**Calculated minimum direct gaps of crystals of two elements**

For this exercise, the minimum direct gaps of 10 crystals of two elements were calculated with PBEsol, using FLEUR, and collected in the table below. All crystal structures had been relaxed beforehand with rev-vdW-DF2. Unlike the other columns, the mean atomic mass was not calculated but taken from the chemical formula.

| crystal | minimum direct gap (eV) | mean atomic mass (u) |
|---|---|---|
| P2S3 (Pnma) | 0.80 | 31.6 |
| BN (rock salt) | 5.80 | 12.4 |
| GeS (Pnma) | 1.07 | 52.3 |
| GeC (P-6m2) | 1.51 | 42.3 |
| GeI2 (CdI2 type) | 1.86 | 108.8 |
| PbO (P4/nmm) | 2.14 | 111.6 |
| Sb2S3 (Pnma) | 1.19 | 67.9 |
| BN (P-6m2) | 4.35 | 12.4 |
| MoS2 (P6_3/mmc) | 1.66 | 53.4 |
| SiC (P-6m2) | 1.83 | 20.0 |

Sorting the crystals by minimum direct gap left their mean atomic mass values in no recognisable order.